**Crystals that contain sulfur: calculated density and volume per atom**

The table lists density and volume per atom for 8 crystals that contain sulfur, all calculated at the PET-MAD-S 1.6 level with UPET.

| crystal | structure | density (g/cm³) | volume per atom (Å³) |
|---|---|---|---|
| Tl3AsS3 | R3m | 6.69 | 27.8 |
| CdHg2S3 | P3m1 | 6.52 | 25.9 |
| HfSn2Pb3S9 | Cmmm | 5.82 | 25.2 |
| NaBiS2 | R-3m | 5.12 | 24.0 |
| Na2SrSiS4 | I-42m | 2.57 | 23.4 |
| Li2GeS3 | Cc | 2.49 | 20.3 |
| Cu3AgGe4P4S4 | R3m | 4.47 | 19.5 |
| SrMgSO | R3m | 3.75 | 17.7 |

- The volume per atom mostly follows the density: the higher the one, the larger the other, with some exceptions.
- Not every pair fits. Cu3AgGe4P4S4 has 4.47 g/cm³ for the density and Na2SrSiS4 has 2.57 g/cm³, but the volume per atom of Cu3AgGe4P4S4 (19.5 Å³) is smaller than that of Na2SrSiS4 (23.4 Å³).
- SrMgSO is a further exception: its density of 3.75 g/cm³ is higher than the 2.49 g/cm³ of Li2GeS3, yet its volume per atom, 17.7 Å³, is smaller than that of Li2GeS3 (20.3 Å³).
- Mean atomic mass over volume per atom gives the density. Taking u and Å³ and multiplying by 1.6605 yields g/cm³.
- Between SrMgSO (17.7 Å³) and Tl3AsS3 (27.8 Å³) lies the whole spread of volume per atom in this table.